### Selenium vacancies and their calculated defect formation energy, maximum shift of a host atom and outward shift of the neighbours

For 15 selenium vacancies, we calculated the defect formation energy, maximum shift of a host atom and outward shift of the neighbours with PET-OMat-S+D3(BJ), using UPET. The results are collected in the table below.

| crystal | crystal structure | defect | defect formation energy (eV) | max. shift of a host atom (Å) | mean outward shift of neighbours (Å) |
|---|---|---|---|---|---|
| Ga8Se7S | P1 | Se vacancy (site 6 of 7), cell of 31 atoms | 2.822 | 0.31 | −0.3 |
| GaSe | P6_3mc | Se vacancy (site 3 of 4), cell of 47 atoms | 1.672 | 0.36 | −0.3 |
| WMoTeSe3 | P3m1 | Se vacancy (site 2 of 6), cell of 35 atoms | 3.448 | 0.10 | 0.0 |
| GaInSe2 | P-6m2 | Se vacancy (next to 3 In), cell of 31 atoms | 2.038 | 0.30 | −0.3 |
| MgCd4Se5 | R3m | Se vacancy (site 3 of 5), cell of 29 atoms | 2.635 | 0.74 | −0.4 |
| ZrSnSe4 | P-3m1 | Se vacancy (site 2 of 4), cell of 35 atoms | 3.015 | 0.35 | 0.3 |
| HfSnSe3S | P3m1 | Se vacancy (site 2 of 3), cell of 23 atoms | 1.523 | 0.62 | 0.0 |
| WSeS | Pm | Se vacancy (site 2 of 4), cell of 23 atoms | 3.180 | 0.06 | 0.0 |
| Bi2Se2O | – | Se vacancy (4-fold site), sheet, cell of 19 atoms | 1.143 | 0.63 | 0.0 |
| BeSe | zinc blende | Se vacancy, cell of 53 atoms | 3.501 | 0.18 | −0.2 |
| Zr2TiSe4S2 | P3m1 | Se vacancy (site 4 of 4), cell of 35 atoms | 3.222 | 0.04 | 0.0 |
| InSe | P-6m2 | Se vacancy (site 2 of 2), cell of 31 atoms | 2.383 | 0.31 | −0.3 |
| Hf3Se5S | P3m1 | Se vacancy (site 4 of 5), cell of 35 atoms | 3.606 | 0.05 | 0.0 |
| TiHg4GeSe8 | C2 | Se vacancy (site 3 of 4), cell of 27 atoms | 1.687 | 1.02 | −0.6 |
| ZrHfSe4 | P-3m1 | Se vacancy (next to 3 Hf), +1.5% biaxial strain in the (0001) plane, cell of 23 atoms | 3.755 | 0.07 | 0.1 |

- Of all entries, the Se vacancy in ZrHfSe4 shows the highest defect formation energy and the Se vacancy in Bi2Se2O the lowest, at 3.755 eV and 1.143 eV respectively.
- As a rule, though not without exceptions, the crystals with the higher defect formation energies show the smaller maximum shifts of a host atom.
- The Se vacancy in MgCd4Se5 runs against this trend. Its defect formation energy is higher than that of the Se vacancy in GaSe (2.635 eV against 1.672 eV), yet its maximum shift of a host atom is larger (0.74 Å against 0.36 Å).
- The same kind of deviation appears for the Se vacancy in ZrSnSe4 relative to the Se vacancy in GaInSe2, since the Se vacancy in ZrSnSe4 combines a higher defect formation energy (3.015 eV, compared with 2.038 eV) with a larger maximum shift of a host atom (0.35 Å, compared with 0.30 Å).
- The 3 crystals that contain zirconium have a mean defect formation energy of 3.331 eV, the others one of 2.470 eV.